# Formation energy and effective hole mass of crystals of space group Cm that contain nitrogen

The table lists the formation energy and effective hole mass of 14 crystals of space group Cm that contain nitrogen, calculated with r2SCAN in the unnamed plane-wave code. The mean atomic mass comes from the formula alone, not from the calculations.

| crystal | formation energy (eV/atom) | hole mass (mₑ) | mean atomic mass (u) |
|---|---|---|---|
| AlIn7N8 | −0.2586 | 0.21 | 59 |
| GaInN2 | −0.3156 | 0.26 | 53 |
| YGa2InN4 | −0.4831 | 0.58 | 50 |
| AlGa2In3N6 | −0.4692 | 0.36 | 50 |
| Y7AlN8 | −1.7369 | 0.49 | 48 |
| Ga3InN4 | −0.4595 | 0.39 | 48 |
| Y2ScGa2InN6 | −0.9677 | 0.62 | 47 |
| YGa3N4 | −0.7648 | 1.64 | 44 |
| Al5GaAs3P2N | −0.5851 | 0.31 | 42 |
| YAlGaN3 | −1.3159 | 1.18 | 38 |
| Ga3AlN4 | −0.8947 | 0.52 | 37 |
| Sc3AlGa2N6 | −1.3813 | 0.65 | 32 |
| ScAl3Ga2N6 | −1.2986 | 1.55 | 29 |
| B2PN | −0.3309 | 0.49 | 17 |

In the table, YGa3N4 has the largest effective hole mass, at 1.64 mₑ, and AlIn7N8 has the smallest effective hole mass, at 0.21 mₑ. Crystals with a higher formation energy mostly have a smaller effective hole mass. YGa3N4 and Y7AlN8 run against this tendency. YGa3N4 has the higher formation energy, −0.7648 eV/atom against −1.7369 eV/atom, but its effective hole mass, 1.64 mₑ, is larger than the 0.49 mₑ of Y7AlN8. Mean effective hole mass: 0.40 mₑ for the 6 crystals that contain indium, 0.85 mₑ for the rest.

It should be kept in mind that these calculations do not decide whether all of the crystals can be made, and that some exist only on paper.